Here we have calculated the electron affinity, ionisation energy and minimum direct gap for 13 films with (110) faces, using PBEsol as the method and CP2K as the program, and collected the results in a table. For these calculations we started from crystal structures that had been relaxed with r2SCAN.

| crystal | crystal structure | film | electron affinity (eV) | ionisation energy (eV) | minimum direct gap (eV) |
|---|---|---|---|---|---|
| CdPb4Te5(110) | I4/m | 21.2 Å | 4.082 | 4.53 | 0.75 |
| Sr2HfSiO6(110) | Fm-3m | 8.2 Å | 4.037 | 5.31 | 1.28 |
| TiSnS4(110) | Imma | 5.0 Å | 5.315 | 6.12 | 0.82 |
| HfO2(110) | I4_1/amd | 8.4 Å | 2.424 | 6.37 | 3.95 |
| CuSi2N3(110) | Cmc2_1 | 4.7 Å | 2.812 | 5.53 | 2.74 |
| Ca2AuN(110) | Cmcm | 3.4 Å | 2.069 | 2.64 | 0.71 |
| Zn2CdO3(110) | I4/mmm | 6.7 Å | 4.801 | 5.05 | 0.83 |
| TlPbI3(110) | Cmcm | 8.7 Å | 3.527 | 5.95 | 2.44 |
| AlAs(110) | zinc blende | 4.0 Å | 3.784 | 5.70 | 2.12 |
| TiNiGe(110) | half-Heusler | 11.9 Å | 4.054 | 4.22 | 0.20 |
| Li2SiO3(110) | Cmc2_1 | 14.0 Å | 1.417 | 5.75 | 4.41 |
| HfSi2C3(110) | Cmc2_1 | 9.9 Å | 2.939 | 3.65 | 0.71 |
| CsKF2(110) | P4/mmm | 8.6 Å | 0.679 | 5.23 | 4.55 |

As a rule of thumb for this table, a larger minimum direct gap mostly comes with a higher ionisation energy, even if not every pair of crystals follows it. An exception can be found in CsKF2(110) and TiSnS4(110). With 4.55 eV, CsKF2(110) has a larger minimum direct gap than TiSnS4(110) with 0.82 eV, yet its ionisation energy (5.23 eV) is lower than the ionisation energy of TiSnS4(110) (6.12 eV). If we sort the table by minimum direct gap, CsKF2(110) comes out on top with 4.55 eV, and TiNiGe(110) sits at the bottom with 0.20 eV.